**Computed bulk modulus and density across crystals that contain cadmium**

For 16 crystals that contain cadmium, bulk modulus and density were calculated with VASP 6.6.1 at the PBE level, and the results are collected below.

| crystal | structure | bulk modulus (GPa) | density (g/cm³) |
|---|---|---|---|
| Mg2ZnCdO4 | P4mm | 126 | 5.46 |
| Cd2SnO4 | spinel | 125 | 6.67 |
| MgCd2Se2S | P-3m1 | 65 | 5.58 |
| Cd4Se3S | Pm-3m | 64 | 6.49 |
| ZnCd2S3 | I-4m2 | 58 | 4.46 |
| Zn3CdSe2S2 | Pm | 58 | 4.72 |
| Zn2Cd2SeS3 | Pm | 56 | 4.61 |
| Mg2Zn3CdSe3S3 | P31m | 54 | 4.01 |
| CaZnCdS3 | P3m1 | 49 | 3.39 |
| CdPb2Te2Se | P-3m1 | 44 | 7.62 |
| CdHg2Se3 | P3m1 | 43 | 6.81 |
| Zn2Cd2Te3Se | R3m | 41 | 5.44 |
| MgZn2CdTe4 | Cm | 39 | 4.99 |
| Mg2BeCd2Te5 | R3m | 37 | 4.66 |
| CdSb2 | Pna2_1 | 32 | 5.30 |
| SrCaCd2 | Heusler | 28 | 4.71 |

- At 126 GPa, the bulk modulus of Mg2ZnCdO4 is the highest in the set, while SrCaCd2 comes lowest with 28 GPa.
- In this table, density and bulk modulus show no clear relation to each other.
- With almost equal densities, 5.46 g/cm³ for Mg2ZnCdO4 and 5.44 g/cm³ for Zn2Cd2Te3Se, the two still differ in bulk modulus: 126 GPa against 41 GPa.